Calculated electron affinity, minimum direct gap and energy above the bulk across sheets that contain oxygen

Here are 6 sheets that contain oxygen with their electron affinity, minimum direct gap and energy above the bulk. None of these numbers were measured. They come from vdW-DF-cx calculations run in SIESTA.

```json
[
  {"crystal": "MoO3", "form": "2 layers", "electron affinity (eV)": 6.86, "minimum direct gap (eV)": 2.4, "energy above the bulk (J/m²)": 0.36},
  {"crystal": "ZrMo2O8", "form": "single layer", "electron affinity (eV)": 5.62, "minimum direct gap (eV)": 3.2, "energy above the bulk (J/m²)": 0.51},
  {"crystal": "SnO", "form": "3 layers", "electron affinity (eV)": 3.66, "minimum direct gap (eV)": 1.8, "energy above the bulk (J/m²)": 0.56},
  {"crystal": "LaIO", "form": "2 layers", "electron affinity (eV)": 3.23, "minimum direct gap (eV)": 3.3, "energy above the bulk (J/m²)": 0.30},
  {"crystal": "ScHO2", "form": "2 layers", "electron affinity (eV)": 1.15, "minimum direct gap (eV)": 4.5, "energy above the bulk (J/m²)": 1.01},
  {"crystal": "CaH2O2", "form": "3 layers", "electron affinity (eV)": 0.77, "minimum direct gap (eV)": 4.1, "energy above the bulk (J/m²)": 0.55}
]
```

In most cases, the crystal with the larger minimum direct gap has the smaller electron affinity. The tendency does not hold for MoO3 and SnO. With 2.4 eV against 1.8 eV, MoO3 has the larger minimum direct gap, but with 6.86 eV against 3.66 eV, its electron affinity is larger. At the top for minimum direct gap stands ScHO2, with 4.5 eV. At the bottom stands SnO, with 1.8 eV.